**Table of maximum gap near the Fermi level and defect formation energy for point defects in crystals that contain copper**

Below are the maximum gap near the Fermi level and defect formation energy of 14 point defects in crystals that contain copper. All values were calculated with PBEsol using Quantum ESPRESSO 7.5.

```
crystal     crystal structure                                                                defect  max. gap near the Fermi level (eV)  defect formation energy (eV)
ZnCu2GeS4               I-42m                                           S vacancy, cell of 31 atoms                                 0.5                         2.159
Cu2O                 P4_2/nnm  O vacancy, +0.8% biaxial strain in the (001) plane, cell of 23 atoms                                 0.9                         1.093
GaIn3Cu4O8              P-3m1                            Cu vacancy (site 2 of 2), cell of 47 atoms                                 0.4                         1.120
Ga2CuAgO4               P-6m2                                     Ga interstitial, cell of 33 atoms                                 0.3                         2.481
ZnCu2SiSe4                I-4                     Zn-on-Cu antisite (site 2 of 2), cell of 32 atoms                                 0.6                         0.571
AlInCu2O4                R-3m                                     Li interstitial, cell of 33 atoms                                 0.3                         0.027
GaInCu2Te4                I-4                                     In interstitial, cell of 33 atoms                                 0.3                         1.583
Na3Cu5O4                   Cm                    Cu-on-Na antisite (10-fold site), cell of 24 atoms                                 0.7                         1.604
GaCu2BSe4                 I-4                                      O interstitial, cell of 33 atoms                                 1.0                        −1.226
Cu2AuI3                  P3m1                            Cu vacancy (site 4 of 4), cell of 35 atoms                                 0.6                        −0.409
LiCu3O2                  R-3m                                          Li vacancy, cell of 23 atoms                                 1.3                         2.628
CuScO2                   R-3m                                          Sc vacancy, cell of 27 atoms                                 2.6                        10.536
Zn2GaCuS4               I-42m                                   Ga-on-Cu antisite, cell of 32 atoms                                 0.5                         1.795
CuCrO2                   C2/m                                   Cr-on-Cu antisite, cell of 32 atoms                                 0.6                         0.342
```

Across the table, knowing the maximum gap near the Fermi level of a crystal says little about its defect formation energy. Neutral defects are assumed throughout, and the energies are for exchange of atoms with the pure elements.